## Refractive index and minimum direct gap calculated for crystals that contain oxygen

The table summarizes the refractive index and minimum direct gap computed for 15 crystals that contain oxygen, using the LDA method as implemented in Quantum ESPRESSO. The crystal structures had been relaxed beforehand with PBE. The mean atomic mass column is determined by the formula of each crystal, not by the calculations.

```json
[
  {"crystal": "YAuO2", "structure": "P6_3/mmc", "long-wavelength refractive index": 2.354, "minimum direct gap (eV)": 2.67, "mean atomic mass (u)": 79.5},
  {"crystal": "KNO3", "structure": "R3m", "long-wavelength refractive index": 1.474, "minimum direct gap (eV)": 2.87, "mean atomic mass (u)": 20.2},
  {"crystal": "BaTiO3", "structure": "cubic perovskite", "long-wavelength refractive index": 2.618, "minimum direct gap (eV)": 1.83, "mean atomic mass (u)": 46.6},
  {"crystal": "BaTiO3", "structure": "Amm2", "long-wavelength refractive index": 2.372, "minimum direct gap (eV)": 2.83, "mean atomic mass (u)": 46.6},
  {"crystal": "BaTiO3", "structure": "R3m", "long-wavelength refractive index": 2.362, "minimum direct gap (eV)": 3.01, "mean atomic mass (u)": 46.6},
  {"crystal": "La2O3", "structure": "P-3m1", "long-wavelength refractive index": 2.188, "minimum direct gap (eV)": 3.84, "mean atomic mass (u)": 65.2},
  {"crystal": "BaTiO3", "structure": "P4mm", "long-wavelength refractive index": 2.428, "minimum direct gap (eV)": 2.30, "mean atomic mass (u)": 46.6},
  {"crystal": "TiO2", "structure": "P4_2/mnm", "long-wavelength refractive index": 2.837, "minimum direct gap (eV)": 1.77, "mean atomic mass (u)": 26.6},
  {"crystal": "SiO2", "structure": "P3_121", "long-wavelength refractive index": 1.567, "minimum direct gap (eV)": 5.77, "mean atomic mass (u)": 20.0},
  {"crystal": "RbIO3", "structure": "R3m", "long-wavelength refractive index": 1.861, "minimum direct gap (eV)": 2.74, "mean atomic mass (u)": 52.1},
  {"crystal": "MgZnO2", "structure": "R-3m", "long-wavelength refractive index": 2.041, "minimum direct gap (eV)": 2.71, "mean atomic mass (u)": 30.4},
  {"crystal": "LaYO3", "structure": "P3m1", "long-wavelength refractive index": 2.156, "minimum direct gap (eV)": 4.32, "mean atomic mass (u)": 55.2},
  {"crystal": "RbBrO3", "structure": "R3m", "long-wavelength refractive index": 1.658, "minimum direct gap (eV)": 3.93, "mean atomic mass (u)": 42.7},
  {"crystal": "LiNbO2", "structure": "P6_3/mmc", "long-wavelength refractive index": 2.934, "minimum direct gap (eV)": 1.60, "mean atomic mass (u)": 33.0},
  {"crystal": "SrTiO3", "structure": "cubic perovskite", "long-wavelength refractive index": 2.521, "minimum direct gap (eV)": 2.13, "mean atomic mass (u)": 36.7}
]
```

As a general tendency, crystals whose minimum direct gap is larger have a lower refractive index. An exception is provided by BaTiO3 (R3m) and MgZnO2: BaTiO3 (R3m) has the larger minimum direct gap (3.01 eV against 2.71 eV), yet its refractive index is higher (2.362 against 2.041).